Formation energy, volume per atom, lattice parameter b and density of crystals of space group Pm that contain sulfur

For 9 crystals of space group Pm that contain sulfur I have computed the formation energy, volume per atom, lattice parameter b and density with PBE+D3(BJ), using GPAW 26.7.0. The results are collected in the table below.

```json
[
  {"crystal": "TiPtTe3S", "formation energy (eV/atom)": -0.6350, "volume per atom (Å³)": 23.1, "b (Å)": 3.7593, "density (g/cm³)": 7.87},
  {"crystal": "HfSnSe2S2", "formation energy (eV/atom)": -0.9328, "volume per atom (Å³)": 23.8, "b (Å)": 3.6978, "density (g/cm³)": 6.04},
  {"crystal": "HfPtSe2S2", "formation energy (eV/atom)": -0.8908, "volume per atom (Å³)": 21.0, "b (Å)": 3.6538, "density (g/cm³)": 7.86},
  {"crystal": "TiSnSeS3", "formation energy (eV/atom)": -0.8525, "volume per atom (Å³)": 21.2, "b (Å)": 3.5436, "density (g/cm³)": 4.47},
  {"crystal": "HfVSe3S", "formation energy (eV/atom)": -1.0288, "volume per atom (Å³)": 20.9, "b (Å)": 3.4990, "density (g/cm³)": 6.61},
  {"crystal": "W3MoTe2Se4S2", "formation energy (eV/atom)": -0.5561, "volume per atom (Å³)": 20.2, "b (Å)": 3.2976, "density (g/cm³)": 8.78},
  {"crystal": "Nb2W2SeS7", "formation energy (eV/atom)": -1.0191, "volume per atom (Å³)": 18.3, "b (Å)": 3.2411, "density (g/cm³)": 6.49},
  {"crystal": "Re3SnSe2S6", "formation energy (eV/atom)": -0.3223, "volume per atom (Å³)": 19.0, "b (Å)": 3.1766, "density (g/cm³)": 7.47},
  {"crystal": "ReWMo2S8", "formation energy (eV/atom)": -0.8499, "volume per atom (Å³)": 17.1, "b (Å)": 3.1342, "density (g/cm³)": 6.63}
]
```

Of the crystals in the table, TiPtTe3S has the largest lattice parameter b, 3.7593 Å, and ReWMo2S8 the smallest, 3.1342 Å. Looking down the table, I see that the crystals with a larger volume per atom mostly show a larger lattice parameter b too. A counterexample: HfSnSe2S2 (volume per atom 23.8 Å³, lattice parameter b 3.6978 Å) and TiPtTe3S (volume per atom 23.1 Å³, lattice parameter b 3.7593 Å). The volume per atom of HfSnSe2S2 is larger, yet its lattice parameter b is smaller.

Whether all of these crystals can be synthesised is not something these calculations reveal, and some of them exist only on paper.